Crystals of space group R3 that contain iridium: calculated density and lattice parameter a

Below are 10 crystals of space group R3 that contain iridium with their density and lattice parameter a, as calculated using the unnamed code with PBEsol.

| crystal | density (g/cm³) | a (Å) |
|---|---|---|
| FeIr3Sn4 | 13.593 | 7.269 |
| Al4Pt3Ir | 12.837 | 6.883 |
| Ir3RuSn4 | 13.987 | 7.271 |
| Ir4SiGe3 | 14.954 | 6.870 |
| Co3IrSi4 | 8.846 | 6.339 |
| Ni3IrSi4 | 8.528 | 6.425 |
| PtIr3Sn4 | 14.502 | 7.026 |
| CrIr3Si4 | 11.771 | 6.691 |
| CoIr3Sn4 | 13.763 | 7.246 |
| MnCrIr6Si8 | 11.892 | 6.672 |

By and large, density increases along with lattice parameter a across these crystals. Compare FeIr3Sn4 with Ir4SiGe3. The lattice parameter a of FeIr3Sn4 is larger (7.269 Å against 6.870 Å), yet its density (13.593 g/cm³) is lower than that of Ir4SiGe3 (14.954 g/cm³). Splitting the table, the 5 crystals that contain silicon average 11.198 g/cm³ in density, while the remaining ones average 13.736 g/cm³.